Table of Debye temperature and volume per atom for crystals of space group Imm2

This table contains 12 crystals of space group Imm2 together with their Debye temperature and volume per atom, each calculated with PBEsol as implemented in the unnamed plane-wave code.

| crystal | elastic Debye temperature (K) | volume per atom (Å³) |
|---|---|---|
| MgZnAl2Ga2O8 | 659.5 | 9.94 |
| LuYAl2O6 | 594.1 | 9.99 |
| ZrHfTiN3 | 639.2 | 10.92 |
| Ti3Al3Co2IrRu3 | 539.6 | 13.13 |
| Zr3Mn3Ir3Si2Ge | 376.4 | 14.23 |
| W4SiGe7 | 478.5 | 14.72 |
| Al2In3P5 | 356.1 | 23.23 |
| MgCdHg3S5 | 190.5 | 24.62 |
| AlGaBSb3 | 297.6 | 24.89 |
| Ga2In3As5 | 268.4 | 25.87 |
| In5As2P3 | 269.3 | 26.46 |
| MgCdHg3Te5 | 145.1 | 34.21 |

The largest volume per atom in the table is found for MgCdHg3Te5, with 34.21 Å³. The smallest volume per atom is that of MgZnAl2Ga2O8, with 9.94 Å³. For most pairs of crystals in the table, the one with the larger volume per atom has the lower Debye temperature.

Although the volume per atom of In5As2P3 (26.46 Å³) is larger than that of MgCdHg3S5 (24.62 Å³), the Debye temperature of In5As2P3 (269.3 K) is higher than that of MgCdHg3S5 (190.5 K). For the 3 crystals that contain indium, the mean volume per atom is 25.19 Å³. For the remaining crystals it is 17.41 Å³. These results do not show that every listed crystal can be prepared. Some of the structures are hypothetical.